### Crystals that contain ruthenium: calculated formation energy, shear modulus and transverse speed of sound

I calculated the formation energy, shear modulus and transverse speed of sound of 9 crystals that contain ruthenium with SevenNet-l3i5 in SevenNet 0.13.0 and list the results in the table below.

```
crystal            formation energy (eV/atom)  shear modulus (GPa)  transverse speed of sound (km/s)
Ru2SiAs (Heusler)                     -0.2241                   17                               1.3
Ta2AlRu3 (P4/mmm)                     -0.5477                   31                               1.6
BaCuRuAs2 (I-4m2)                     -0.5929                   24                               1.8
RuRe5 (P-62m)                         -0.0500                   82                               2.1
HfRuPb2O6 (C2/m)                      -1.7613                   44                               2.1
Ru2SiGe (P2_1)                        -0.4601                   49                               2.3
Ru2Re (Cmcm)                          -0.1232                   95                               2.5
CoIrRu2 (I4/mmm)                       0.0616                   92                               2.6
Co3Ru4 (R-3m)                          0.1080                   92                               2.9
```

At the upper end of the transverse speed of sound values lies Co3Ru4 with 2.9 km/s. At the lower end lies Ru2SiAs with 1.3 km/s. As a rule, though not without exceptions, the crystals with a higher transverse speed of sound are also those whose shear modulus is higher. Compare Co3Ru4 and Ru2Re. The transverse speed of sound of Co3Ru4 is higher (2.9 km/s against 2.5 km/s), but its shear modulus is lower (92 GPa against 95 GPa), contrary to the tendency.